# A table of c-axis lattice thermal conductivity at 300 K, band gap and entropy at 298 K for crystals that contain sulfur

Each row of the table is one of 8 crystals that contain sulfur, and the columns give the c-axis lattice thermal conductivity at 300 K, band gap and entropy at 298 K. These numbers were not measured but calculated, with PBEsol in Quantum ESPRESSO 7.5.

| crystal | structure | c-axis lattice thermal conductivity at 300 K (W/(m K)) | band gap (eV) | entropy at 298 K (J/(K·mol of atoms)) |
|---|---|---|---|---|
| Be2SeS | P-4m2 | 70.76 | 2.3 | 18.33 |
| PtS | P4_2/mmc | 55.81 | 0.5 | 28.06 |
| Zn2TeS | P-4m2 | 10.56 | 0.9 | 35.51 |
| Cd2SeS | P-4m2 | 9.44 | 0.7 | 39.73 |
| Cd2TeS | P-4m2 | 3.64 | 0.4 | 42.26 |
| La2S3 | P-3m1 | 3.39 | 2.1 | 34.63 |
| PbS | rock salt | 2.12 | 0.2 | 44.94 |
| RbLaS2 | R-3m | 1.89 | 2.5 | 37.78 |

There is a tendency in the table: where the entropy at 298 K is higher, the c-axis lattice thermal conductivity at 300 K is usually lower. It is a tendency, not a strict law, so some crystals may not follow it. We can see an exception when we compare Cd2SeS with La2S3. Cd2SeS has the higher entropy at 298 K (39.73 J/(K·mol of atoms) against 34.63 J/(K·mol of atoms)), and yet its c-axis lattice thermal conductivity at 300 K of 9.44 W/(m K) is higher than the 3.39 W/(m K) of La2S3. The entropy at 298 K spans a range from 18.33 J/(K·mol of atoms) for Be2SeS up to 44.94 J/(K·mol of atoms) for PbS. These are the lowest and highest values in the table.